We calculated the change in volume per atom, density of states near the Fermi level and distance to the site's neighbours of 8 point defects in crystals that contain tin with r2SCAN+D3(BJ), using VASP, and collected the results in the table below.

| crystal | crystal structure | defect | change in volume (%) | DOS within 0.4 eV of the Fermi level (states/eV per atom) | mean distance to neighbours (Å) |
|---|---|---|---|---|---|
| ZrSnTe4 | P-3m1 | Bi-doped, cell of 24 atoms | 1.27 | 0.37 | 3.05 |
| Pt2SnSe6 | P-3m1 | 4.17% Sb | -1.27 | 0.19 | 2.86 |
| TaSnSe2S2 | Pm | Cl-doped, cell of 24 atoms | 0.19 | 0.29 | 2.76 |
| Ge3Sn2 | Cm | 12.5% In | -0.55 | 0.11 | 2.74 |
| Ti2SnS6 | P-31m | In-doped, cell of 27 atoms | 0.94 | 0.31 | 2.59 |
| GeSn | P-3m1 | 25% P | -1.25 | 0.18 | 2.53 |
| Sn4TeS7 | P3m1 | 6.25% Al | -2.39 | 0.20 | 2.48 |
| SnO | P4/nmm | 25% In | -4.98 | 0.15 | 2.26 |

There is a tendency for a larger distance to the site's neighbours to come with a larger change in volume per atom, with some exceptions. One exception is Pt2SnSe6 with 4.17% Sb compared with In-doped Ti2SnS6: Pt2SnSe6 with 4.17% Sb has the larger distance to the site's neighbours of the two (2.86 Å against 2.59 Å), yet its change in volume per atom is smaller (-1.27 % against 0.94 %).